The table below lists the ionisation energy, electron affinity and minimum direct gap of 6 films that contain oxygen. All values were calculated with PBE+D3(BJ) in GPAW 26.7.0. For the relaxation of the crystal structures, which was done before these calculations, PBE had been used.

| crystal | crystal structure | film | ionisation energy (eV) | electron affinity (eV) | minimum direct gap (eV) |
|---|---|---|---|---|---|
| SiO2(0001) | P3_221 | 7.4 Å | 8.159 | 4.5 | 3.741 |
| GeO2(001) | – | 11 Å, O at the surface | 8.119 | 6.0 | 2.092 |
| BAsO4(100) | I-4 | 4.6 Å | 6.401 | 3.6 | 2.841 |
| SnO2(001) | rutile | 9.7 Å | 6.250 | 6.0 | 0.285 |
| Al2O3(010) | Pnnm | 9.7 Å | 7.379 | 4.1 | 3.236 |
| Ge2N2O(010) | Cmc2_1 | 8.8 Å | 6.431 | 4.7 | 1.722 |

The ionisation energy ranges from 6.250 eV for SnO2(001) to 8.159 eV for SiO2(0001). It can be seen that ionisation energy and minimum direct gap mostly rise together: the crystals with a higher ionisation energy usually have a larger minimum direct gap. Not all crystals follow the trend, as GeO2(001) and BAsO4(100) show. The ionisation energy is higher for GeO2(001) (8.119 eV versus 6.401 eV), but the minimum direct gap of GeO2(001), 2.092 eV, is smaller than that of BAsO4(100), 2.841 eV. SiO2(0001) and GeO2(001) have nearly the same ionisation energy, 8.159 eV and 8.119 eV, but clearly different values of minimum direct gap: 3.741 eV for SiO2(0001) and 2.092 eV for GeO2(001).